Here we look at 12 single layers. For each one, PET-OMAD-S+D3(BJ) calculations in UPET 0.3.1 gave the energy above the bulk and mean nearest-neighbour distance shown in the table.

| crystal | energy above the bulk (J/m²) | mean nearest-neighbour distance (Å) |
|---|---|---|
| Bi2Te3 | 0.706 | 3.05 |
| BiSbTe3 | 0.753 | 3.01 |
| Sb2Te3 | 0.799 | 2.99 |
| Bi2Se3 | 0.644 | 2.86 |
| BiSbSe3 | 0.669 | 2.83 |
| Bi2S3 | 0.555 | 2.75 |
| InSe | 0.490 | 2.63 |
| In2S3 | 0.527 | 2.56 |
| Al2TeSe | 0.455 | 2.53 |
| Zn2PBr | 0.437 | 2.34 |
| PbF4 | 0.262 | 2.05 |
| TiSnF8 | 0.315 | 1.87 |

Crystals with a higher energy above the bulk mostly have a larger mean nearest-neighbour distance as well. Bi2Te3 and Sb2Te3 break the rule: Sb2Te3 has a higher energy above the bulk (0.799 J/m² against 0.706 J/m²) and still a smaller mean nearest-neighbour distance (2.99 Å against 3.05 Å). Take the 3 crystals that contain antimony. Their mean energy above the bulk is 0.740 J/m², against 0.488 J/m² for the others.